The table lists the work function and density of states near the Fermi level of 13 films with (0001) faces, calculated with PBEsol in CP2K 2026.2. Before these calculations, the structures were relaxed with PBE, which is a different method.

```
crystal	crystal structure	film	work function (eV)	DOS within 0.2 eV of the Fermi level (states/eV per atom)
Al3Pt2(0001)	P-3m1	15.7 Å	4.267	0.177
VSi2(0001)	P6_422	4.2 Å	4.605	0.481
WSiAs(0001)	–	9 Å, As at the surface	4.282	0.620
CuWSi(0001)	–	9 Å, Cu at the surface	5.006	0.695
WSiSn(0001)	–	9 Å, Sn at the surface	3.821	0.704
TaSi2(0001)	P6_422	11.0 Å	4.514	0.725
Ir2Ru(0001)	CdI2 type	13.4 Å	5.609	1.062
TaCo3(0001)	R-3m	16.7 Å	4.879	1.317
Zr(0001)	hcp	7.8 Å	4.471	1.742
NbCo3(0001)	P6_3/mmc	6.2 Å	5.010	1.895
Ni(0001)	hcp	4.1 Å	5.098	1.937
PdPtRh(0001)	–	14 Å, Pt at the surface	5.854	2.026
Pd2Rh(0001)	–	14 Å, Pd at the surface	5.172	2.102
```

The work function is largest for PdPtRh(0001) and smallest for WSiSn(0001). On the whole, the work function and the density of states near the Fermi level rise together, with a larger work function mostly matching a higher density of states near the Fermi level. A departure from this pattern appears for CuWSi(0001) and Zr(0001). The work function is larger for CuWSi(0001) (5.006 eV) than for Zr(0001) (4.471 eV), yet the density of states near the Fermi level is lower for CuWSi(0001) (0.695 states/eV per atom) than for Zr(0001) (1.742 states/eV per atom).